Below are density and volume per atom of 6 crystals of space group P6_3/mmc, calculated with r2SCAN using the unnamed plane-wave code. The mean atomic mass is not a computed result, it follows from the formula.

| crystal | mean atomic mass (u) | density (g/cm³) | volume per atom (Å³) |
|---|---|---|---|
| CdTe | 120.0 | 5.8 | 34.2 |
| Br | 79.9 | 4.7 | 28.3 |
| SrO | 51.8 | 4.2 | 20.3 |
| CaO | 28.0 | 2.8 | 16.4 |
| MgO | 20.2 | 3.0 | 11.0 |
| Be | 9.0 | 1.9 | 7.9 |

Sorted by the volume per atom, the crystals come out in exactly the same order as sorted by the mean atomic mass, with no exceptions. The volume per atom ranges from 7.9 Å³ for Be to 34.2 Å³ for CdTe.